### Calculated formation energy, effective hole mass, band gap and effective electron mass for crystals of space group Pm that contain oxygen

Below you will find 12 crystals of space group Pm that contain oxygen, each with its formation energy, effective hole mass, band gap and effective electron mass as calculated in CP2K with PBE.

| crystal | formation energy (eV/atom) | hole mass (mₑ) | band gap (eV) | electron mass (mₑ) |
|---|---|---|---|---|
| In2SiGeO7 | -1.7608 | 4.81 | 1.58 | 0.27 |
| ZrTi3O8 | -3.0817 | 4.45 | 2.81 | 1.65 |
| Al3InO6 | -2.4052 | 3.00 | 1.62 | 0.33 |
| ZrHfGe2O8 | -2.4479 | 2.81 | 3.69 | 0.71 |
| YAl3O6 | -3.0221 | 2.77 | 3.52 | 0.67 |
| MgGeO2 | -1.6567 | 2.57 | 1.18 | 0.66 |
| LaYH2O4 | -2.5910 | 2.18 | 3.99 | 0.52 |
| Ta3SbO10 | -2.4533 | 2.14 | 1.02 | 0.62 |
| MoSnO5 | -1.5012 | 2.10 | 0.79 | 0.50 |
| ZrHfGeSnO8 | -2.4448 | 1.82 | 1.62 | 0.36 |
| SiGeSn2O8 | -1.6912 | 1.72 | 1.07 | 0.21 |
| LaLuAl2O6 | -2.9947 | 1.66 | 2.11 | 0.48 |

The band gap is largest for LaYH2O4 (3.99 eV) and smallest for MoSnO5 (0.79 eV). As a rough guide, the crystals whose formation energy is higher are mostly the ones whose band gap is smaller. Compare In2SiGeO7 with Ta3SbO10: the formation energy is -1.7608 eV/atom for In2SiGeO7 and -2.4533 eV/atom for Ta3SbO10, so In2SiGeO7 has the higher formation energy. Even so, its band gap of 1.58 eV is larger than the 1.02 eV of Ta3SbO10. ZrHfGe2O8 and LaLuAl2O6 go against the trend as well. The formation energy of ZrHfGe2O8 is higher (-2.4479 eV/atom compared with -2.9947 eV/atom), but its band gap (3.69 eV) is larger than that of LaLuAl2O6 (2.11 eV). Among the 3 crystals that contain tin, the band gap averages 1.16 eV, while the other crystals average 2.39 eV.